# Minimum direct gap and density of crystals that contain tellurium

The table below gives the minimum direct gap and density of 11 crystals that contain tellurium. All values were obtained from PBE calculations carried out in Quantum ESPRESSO.

```
crystal	structure	minimum direct gap (eV)	density (g/cm³)
Sn2Pb3Te3Se2	I4mm	0.3	7.131
BeCdHgTe3	P3m1	0.3	6.117
Y2TeO2	I4/mmm	2.2	5.779
Zn2Cd2Te2SeS	Pmm2	0.4	5.240
Ge3TeSeS	P3m1	0.6	5.226
Zn3Te2S	Cm	0.6	5.114
MgZn2Cd2Te5	R3m	0.8	5.099
Zn3CdTe2S2	P-4m2	0.8	5.024
Zn5Te2SeS2	Imm2	1.0	4.953
MgTe	P6_422	1.6	4.146
SrLi4Te2Br2	P4/mmm	2.4	3.253
```

A larger minimum direct gap is, on the whole, accompanied by a lower density. Y2TeO2 and MgZn2Cd2Te5 depart from this pattern: with 2.2 eV against 0.8 eV, Y2TeO2 has the larger minimum direct gap, yet its density of 5.779 g/cm³ is higher than the 5.099 g/cm³ found for MgZn2Cd2Te5. At 7.131 g/cm³, the density of Sn2Pb3Te3Se2 is the highest in the set. The lowest value, 3.253 g/cm³, belongs to SrLi4Te2Br2.

Calculations with PBE typically overestimate volumes by a small amount and therefore underestimate densities slightly.